### Log entry, point defects in crystals that contain oxygen: maximum gap near the Fermi level and maximum atomic spin moment

What follows are 6 point defects in crystals that contain oxygen with their maximum gap near the Fermi level and maximum atomic spin moment. Every value comes from our own BLYP calculations in SIESTA. Before these calculations, all structures had been relaxed with HSE06.

\begin{tabular}{lrrrr}
\hline
crystal & crystal structure & defect & max. gap near the Fermi level (eV) & max. spin moment of an atom (μB) \\
\hline
Y2CN2O2 & P6\_3/mmc & C vacancy, cell of 41 atoms & 2.695 & 0.81 \\
Ba2LaNbO6 & C2/m & P-doped, cell of 40 atoms & 1.445 & 0.56 \\
Si2N2O & Cmc2\_1 & Au-doped, cell of 40 atoms & 3.654 & 0.33 \\
SnO2 & Pbcn & Cd-doped, cell of 24 atoms & 0.986 & 0.26 \\
BaAl2O4 & P6\_322 & 25\% Pb & 2.482 & 0.23 \\
TaBiO4 & P-1 & Hf-doped, cell of 24 atoms & 2.520 & 0.20 \\
\hline
\end{tabular}

As far as this table goes, the maximum gap near the Fermi level and the maximum atomic spin moment are not related in any obvious way. The maximum atomic spin moment ranges from 0.20 μB for Hf-doped TaBiO4 up to 0.81 μB for the C vacancy in Y2CN2O2.